The table below lists the volume per atom, effective hole mass, effective electron mass and minimum direct gap of 8 crystals of space group P-3m1, all calculated with PBE in VASP.

```
crystal     volume per atom (Å³)  hole mass (mₑ)  electron mass (mₑ)  minimum direct gap (eV)
Ti2SnPb3O9                13.101           0.570               0.886                     2.56
Zr2TiO6                   10.607           0.721               1.857                     2.01
Sb2O3                     14.429           0.869               0.243                     0.81
La2YSc3O9                 13.559           1.100               0.720                     2.71
TiSiO4                    20.578           1.159               1.265                     3.23
HfSiO4                    22.662           1.387               0.776                     3.92
Ta2Pb4O9                  16.333           1.512               0.599                     2.61
K3IBr2                    40.494           1.545               0.378                     3.68
```

The volume per atom ranges from 10.607 Å³ for Zr2TiO6 up to 40.494 Å³ for K3IBr2. A larger volume per atom tends to go with a larger effective hole mass, although not in every case. Comparing Ti2SnPb3O9 and Zr2TiO6 shows an exception. The volume per atom is larger for Ti2SnPb3O9 (13.101 Å³) than for Zr2TiO6 (10.607 Å³). The effective hole mass, however, is smaller for Ti2SnPb3O9 (0.570 mₑ) than for Zr2TiO6 (0.721 mₑ).

Volumes calculated with PBE tend to be a little larger than measured ones, which makes the densities slightly too low.